Crystals that contain oxygen and their calculated density of states near the Fermi level and mean nearest-neighbour distance

For 18 crystals that contain oxygen, the density of states near the Fermi level and mean nearest-neighbour distance were calculated with PBEsol, using VASP, and are collected in the table that follows. The column of mean atomic masses is derived from the formulas and not from the calculations.

| crystal | structure | DOS within 0.2 eV of the Fermi level (states/eV per atom) | mean atomic mass (u) | mean nearest-neighbour distance (Å) |
|---|---|---|---|---|
| Ba2TiMoO6 | P4/mmm | 0.261 | 51 | 2.156 |
| HfWO4 | P4/mmm | 0.695 | 71 | 2.130 |
| Ba2TiMoO6 | Fm-3m | 0.324 | 51 | 2.158 |
| BaPt3O6 | Cmmm | 0.309 | 82 | 2.057 |
| Ba2VSbO6 | Fm-3m | 0.562 | 54 | 2.184 |
| LaEuMn2O6 | P4/mmm | 1.246 | 50 | 2.061 |
| MnBO3 | R-3c | 0.254 | 23 | 1.512 |
| MoSO | P4/nmm | 0.546 | 48 | 2.238 |
| ZrO | P-62m | 0.052 | 54 | 2.173 |
| Zr2GaAgO6 | P4/mmm | 0.460 | 46 | 2.179 |
| MgOsO3 | R-3 | 0.658 | 53 | 1.981 |
| LuPO3 | R-3c | 0.609 | 51 | 1.814 |
| NaTi2O4 | Imm2 | 0.174 | 26 | 1.943 |
| YVO3 | Imma | 0.536 | 38 | 2.019 |
| Co2NiPbO4 | P2/m | 0.367 | 56 | 1.935 |
| ZnGa2GeO6 | P-6m2 | 0.071 | 37 | 1.883 |
| TcO2 | I4_1/amd | 0.780 | 43 | 1.968 |
| BaTaPO2 | P4/mmm | 0.210 | 76 | 2.321 |

No clear tendency links the density of states near the Fermi level with the mean atomic mass in this set of crystals.